**Crystals that contain aluminium: volume per atom and transverse speed of sound**

Listed are 7 crystals that contain aluminium together with their volume per atom and transverse speed of sound. The numbers come from calculations with SevenNet-0, run in SevenNet. The mean atomic mass is not a calculated result. It follows directly from the chemical formula.

| crystal | volume per atom (Å³) | transverse speed of sound (km/s) | mean atomic mass (u) |
|---|---|---|---|
| MgAl4CdO8 (F-43m) | 10.310 | 3.97 | 26.62 |
| AlGaInN3 (Cc) | 12.565 | 3.85 | 42.26 |
| AlCoCu (P3m1) | 12.327 | 2.83 | 49.82 |
| Al2Ga5Sb4As3 (R3m) | 27.265 | 2.00 | 79.60 |
| Al2Ga2SbP3 (Pm) | 22.554 | 2.80 | 51.01 |
| Al3GaAs2P2 (Pm) | 22.183 | 3.20 | 45.31 |
| Al2CuPt (Cm) | 14.322 | 1.75 | 78.15 |

The highest transverse speed of sound in the table belongs to MgAl4CdO8, at 3.97 km/s. At the other end, Al2CuPt has the lowest transverse speed of sound, at 1.75 km/s. The transverse speed of sound mostly runs against the mean atomic mass. Crystals whose mean atomic mass is higher generally show a lower transverse speed of sound. A case that breaks the pattern is Al2Ga5Sb4As3. Its mean atomic mass of 79.60 u is higher than the 78.15 u of Al2CuPt, and yet its transverse speed of sound, at 2.00 km/s, is higher than the 1.75 km/s of Al2CuPt. Keep in mind that such calculations say nothing about whether each of these crystals can actually be made. Some are known only from calculations.